Computed density of states near the Fermi level and mean nearest-neighbour distance for films with (110) faces

The table lists the calculated density of states near the Fermi level and mean nearest-neighbour distance of 7 films with (110) faces, obtained at the PBEsol level with Quantum ESPRESSO 7.5.

<table>
<tr><th>crystal</th><th>crystal structure</th><th>film</th><th>DOS within 0.2 eV of the Fermi level (states/eV per atom)</th><th>mean nearest-neighbour distance (Å)</th></tr>
<tr><td>TiMoN(110)</td><td>I4_1md</td><td>4.4 Å</td><td>1.017</td><td>1.95</td></tr>
<tr><td>ZrTaCN(110)</td><td>P4/mmm</td><td>4.5 Å</td><td>0.468</td><td>2.15</td></tr>
<tr><td>TiBe2Ni3(110)</td><td>–</td><td>11 Å, Ti at the surface</td><td>0.710</td><td>2.24</td></tr>
<tr><td>CoNiSiGe(110)</td><td>Pmm2</td><td>4.4 Å</td><td>0.839</td><td>2.33</td></tr>
<tr><td>AlIr(110)</td><td>CsCl type</td><td>14.8 Å</td><td>0.268</td><td>2.54</td></tr>
<tr><td>Mg2CdAu(110)</td><td>Heusler</td><td>9.4 Å</td><td>0.327</td><td>2.82</td></tr>
<tr><td>Ba3Sr(110)</td><td>Fm-3m</td><td>13.7 Å</td><td>1.401</td><td>4.11</td></tr>
</table>

No crystal in the table exceeded the mean nearest-neighbour distance of Ba3Sr(110), which came to 4.11 Å, and none fell below the 1.95 Å of TiMoN(110). In this table, the mean nearest-neighbour distance and the density of states near the Fermi level showed no clear relation to each other.